Worked example: gap between filled and empty levels and maximum atomic spin moment of point defects in crystals that contain tin

A table of 8 point defects in crystals that contain tin is given below, with the gap between filled and empty levels and maximum atomic spin moment of each. These quantities were computed with PBE+D3, and CP2K 2026.2 was used for the calculations. The crystal structures used here had been relaxed beforehand with a different method, PBEsol.

| crystal | crystal structure | defect | gap between filled and empty levels (eV) | max. spin moment of an atom (μB) |
|---|---|---|---|---|
| Si2SnO6 | C2 | Sb-doped, cell of 36 atoms | 0.75 | 0.5 |
| SiGeSnN4 | Cm | Ge vacancy (6-fold site), cell of 27 atoms | 0.00 | 0.7 |
| SnSiO4 | P2 | 4.17% N | 0.98 | 0.8 |
| MgCdSn2O6 | R3 | Cd-on-Sn antisite (site 2 of 2), cell of 40 atoms | 0.29 | 0.3 |
| LiAlSn2O6 | R3 | Li vacancy, cell of 39 atoms | 0.00 | 0.2 |
| Si3SnO8 | C2 | Si vacancy (site 2 of 2), cell of 23 atoms | 0.90 | 0.9 |
| ZnSi2SnO7 | C2 | Sb-doped, cell of 33 atoms | 0.00 | 0.5 |
| Mg2SiSnN4 | I-4 | Ga-doped, cell of 32 atoms | 0.00 | 0.2 |

It can be seen that maximum atomic spin moment and gap between filled and empty levels mostly rise together: the crystals with a larger maximum atomic spin moment usually have a larger gap between filled and empty levels. The trend does not hold everywhere. Compared with the Cd-on-Sn antisite in MgCdSn2O6, the Ge vacancy in SiGeSnN4 has a larger maximum atomic spin moment (0.7 μB against 0.3 μB), but its gap between filled and empty levels is smaller (0.00 eV against 0.29 eV).